Calculations with PBEsol in the unnamed code supplied the distance to the site's neighbours and change in volume per atom shown for the 17 nickel-doped crystals that contain germanium in this table.

```json
[
  {"crystal": "Ti2Si3Ge", "crystal structure": "C222", "defect": "Ni-doped, cell of 24 atoms", "mean distance to neighbours (Å)": 2.7975, "change in volume (%)": 0.04},
  {"crystal": "Ge", "crystal structure": "P4_32_12", "defect": "Ni-doped, cell of 48 atoms", "mean distance to neighbours (Å)": 2.3295, "change in volume (%)": -1.30},
  {"crystal": "Pd2Pt2SiGe", "crystal structure": "Cm", "defect": "Ni-doped, cell of 36 atoms", "mean distance to neighbours (Å)": 2.4854, "change in volume (%)": -0.30},
  {"crystal": "Ir4SiGe3", "crystal structure": "R3", "defect": "Ni-doped, cell of 32 atoms", "mean distance to neighbours (Å)": 2.7883, "change in volume (%)": -0.14},
  {"crystal": "Fe3Ge", "crystal structure": "P6_3/mmc", "defect": "Ni-doped, cell of 24 atoms", "mean distance to neighbours (Å)": 2.5277, "change in volume (%)": -0.23},
  {"crystal": "SiGe", "crystal structure": "zinc blende", "defect": "Ni-doped, cell of 54 atoms", "mean distance to neighbours (Å)": 2.2859, "change in volume (%)": -0.53},
  {"crystal": "FeGe2", "crystal structure": "I4/mcm", "defect": "Ni-doped, cell of 24 atoms", "mean distance to neighbours (Å)": 2.5103, "change in volume (%)": 0.12},
  {"crystal": "Ti10Si3Ge3", "crystal structure": "P-62m", "defect": "Ni-doped, cell of 32 atoms", "mean distance to neighbours (Å)": 2.6885, "change in volume (%)": -0.38},
  {"crystal": "Hf4Co7Ge6", "crystal structure": "Im-3m", "defect": "Ni-doped, cell of 34 atoms", "mean distance to neighbours (Å)": 2.4821, "change in volume (%)": 0.43},
  {"crystal": "W4Si7Ge", "crystal structure": "Amm2", "defect": "Ni-doped, cell of 36 atoms", "mean distance to neighbours (Å)": 2.5942, "change in volume (%)": -0.14},
  {"crystal": "Cu3Ge", "crystal structure": "P6_3/mmc", "defect": "Ni-doped, cell of 24 atoms", "mean distance to neighbours (Å)": 2.5654, "change in volume (%)": -0.65},
  {"crystal": "K2Ag2SiGeO6", "crystal structure": "C2", "defect": "Ni-doped, cell of 36 atoms", "mean distance to neighbours (Å)": 1.9480, "change in volume (%)": -2.34},
  {"crystal": "Al2Co3GeO8", "crystal structure": "Imm2", "defect": "Ni-doped, cell of 28 atoms", "mean distance to neighbours (Å)": 2.0151, "change in volume (%)": -0.10},
  {"crystal": "MgGeAs2", "crystal structure": "I-42d", "defect": "Ni-doped, cell of 32 atoms", "mean distance to neighbours (Å)": 2.2585, "change in volume (%)": -1.50},
  {"crystal": "MnAlGe", "crystal structure": "P4/nmm", "defect": "Ni-doped, cell of 24 atoms", "mean distance to neighbours (Å)": 2.5714, "change in volume (%)": -1.67},
  {"crystal": "Pt2Ge", "crystal structure": "P-62m", "defect": "Ni-doped, cell of 27 atoms", "mean distance to neighbours (Å)": 2.7505, "change in volume (%)": -0.92},
  {"crystal": "Hf2CoCuGe2", "crystal structure": "R3m", "defect": "Ni-doped, cell of 24 atoms", "mean distance to neighbours (Å)": 2.5083, "change in volume (%)": 0.12}
]
```

The distance to the site's neighbours and the change in volume per atom show no clear relation in this table. The crystals Ni-doped W4Si7Ge and Ni-doped MnAlGe have nearly the same distance to the site's neighbours, 2.5942 Å and 2.5714 Å, but their change in volume per atom differs clearly, at −0.14 % and −1.67 %.